Band gaps of crystals that contain indium

We used SIESTA with PW91 to calculate the band gaps of 21 crystals that contain indium, and the table summarizes what came out. The geometries used here come from earlier relaxations with PBE. The column of mean atomic masses is derived from the formulas, not from the calculations. With PW91, calculated band gaps usually come out smaller than the measured values.

| crystal | structure | band gap (eV) | mean atomic mass (u) |
|---|---|---|---|
| GaIn3Sb4 | Cm | 0.000 | 112.7 |
| AlGa2InO6 | R3 | 2.287 | 37.7 |
| GaIn3P4 | Cm | 0.592 | 67.3 |
| AlGaIn2O6 | R3 | 1.889 | 42.2 |
| Al3GaIn4N8 | Cm | 0.792 | 45.1 |
| MnInNiSn | F-43m | 0.000 | 86.8 |
| Sc5In3N8 | Pmm2 | 0.955 | 42.6 |
| V4InC3 | P6_3/mmc | 0.000 | 44.3 |
| In2O3 | Ia-3 | 0.866 | 55.5 |
| Mn2In8NiCu | P422 | 0.000 | 95.9 |
| Y3Sc2InN6 | P3m1 | 0.505 | 46.3 |
| ScAlGaInS6 | R3 | 1.552 | 44.9 |
| MgIn2Se4 | spinel | 0.747 | 81.4 |
| AlIn6Sb7 | R3 | 0.000 | 112.0 |
| Sc5AlIn2N8 | P3m1 | 1.572 | 37.1 |
| GaInP2 | R3m | 0.589 | 61.6 |
| In4Ni6AgPd | Pmm2 | 0.000 | 85.5 |
| AlGaIn2P4 | Pc | 1.111 | 56.3 |
| ScInN2 | Pmmn | 1.661 | 46.9 |
| ScInCu2 | Heusler | 0.000 | 71.7 |
| GaInTeSe | P4/mbm | 0.000 | 97.8 |

As a rule, though not in every case, the crystals with a larger band gap are those with a lower mean atomic mass. MgIn2Se4 and V4InC3 go against this tendency: with a band gap of 0.747 eV, MgIn2Se4 exceeds V4InC3 (0.000 eV) in this respect, yet its mean atomic mass, 81.4 u, is higher than that of V4InC3, 44.3 u. For the 3 crystals that contain oxygen, the mean band gap comes to 1.681 eV, and for the rest it comes to 0.560 eV.